## Calculated change in volume per atom, density of states near the Fermi level and distance to the site's neighbours for point defects in crystals that contain platinum

Here are calculated values for 9 point defects in crystals that contain platinum, covering change in volume per atom, density of states near the Fermi level and distance to the site's neighbours, obtained with rev-vdW-DF2 using VASP.

```
crystal     crystal structure                                            defect  change in volume (%)  DOS within 0.4 eV of the Fermi level (states/eV per atom)  mean distance to neighbours (Å)
NiPtTe2                   R3m  14.3% Fe, +1% biaxial strain in the (0001) plane                 0.169                                                       0.58                            2.576
VPtS4                   P-3m1                        Sb-doped, cell of 24 atoms                 2.086                                                       0.55                            2.519
PtGeSb2Te5               P3m1                        Ga-doped, cell of 36 atoms                 0.190                                                       0.51                            3.007
Pt3TeSe5                 P3m1                                             5% Cl                 0.121                                                       0.36                            2.600
TiPtSe2S2               P-3m1                        Ga-doped, cell of 24 atoms                −0.892                                                       0.30                            2.457
PtSnSe4                  P2/m                        Bi-doped, cell of 24 atoms                 0.685                                                       0.28                            2.951
PdPtS4                   P2/m                        Sb-doped, cell of 24 atoms                 4.088                                                       0.28                            2.556
Pt4Se7S                    Pm                                          7.14% As                −0.871                                                       0.25                            2.530
ZrPtSe2S2                P3m1                        Br-doped, cell of 24 atoms                 1.585                                                       0.21                            2.802
```

Ga-doped PtGeSb2Te5 has the largest distance to the site's neighbours in the table at 3.007 Å, while Ga-doped TiPtSe2S2 has the smallest at 2.457 Å. Sorting by distance to the site's neighbours tells little about the change in volume per atom here, as the two do not appear to be related.

Sb-doped VPtS4 and Pt4Se7S with 7.14% As are close in distance to the site's neighbours (2.519 Å compared with 2.530 Å) while their change in volume per atom values, 2.086 % and −0.871 %, are well apart. Splitting the table, the 5 crystals that contain sulfur come to a mean distance to the site's neighbours of 2.573 Å, and the others to 2.784 Å.